### Change in volume per atom and substitution energy, computed for indium-doped crystals that contain germanium

The table lists change in volume per atom and substitution energy for 9 indium-doped crystals that contain germanium. All values were calculated at the PBE level with VASP 6.6.1.

```
crystal   crystal structure                                                                 defect  change in volume (%)  substitution energy (eV)
Si3GeO8                Cmmm                                             In-doped, cell of 24 atoms                   8.2                       6.2
GeSnO4                 Cmmm                                             In-doped, cell of 24 atoms                   4.9                       1.8
Si4Ge                  Imma                                             In-doped, cell of 30 atoms                   1.6                       1.3
Si7Ge                    Cm                                             In-doped, cell of 32 atoms                   1.4                       1.2
Si5Ge                  P3m1                                             In-doped, cell of 36 atoms                   1.3                       1.2
Si3Ge                   R3m   In-doped, +1.5% biaxial strain in the (0001) plane, cell of 28 atoms                   1.3                       1.1
SiGe3                  P3m1                                             In-doped, cell of 32 atoms                   1.6                       0.9
SiGe5                    Cm  In-doped, +1.5% biaxial strain in the (11-20) plane, cell of 24 atoms                   1.2                       0.6
Sc2GeTe4              I-4m2                                             In-doped, cell of 35 atoms                   1.3                      −0.1
```

- Substitution energy ranges from −0.1 eV for In-doped Sc2GeTe4 to 6.2 eV for In-doped Si3GeO8.
- A higher substitution energy mostly goes with a larger change in volume per atom.
- The tendency does not hold for In-doped Si5Ge compared with In-doped SiGe3. Although In-doped Si5Ge has the higher substitution energy (1.2 eV, against 0.9 eV for In-doped SiGe3), its change in volume per atom of 1.3 % is smaller than the 1.6 % of In-doped SiGe3.

The defects are neutral. Their energies refer to atoms exchanged with the pure elements.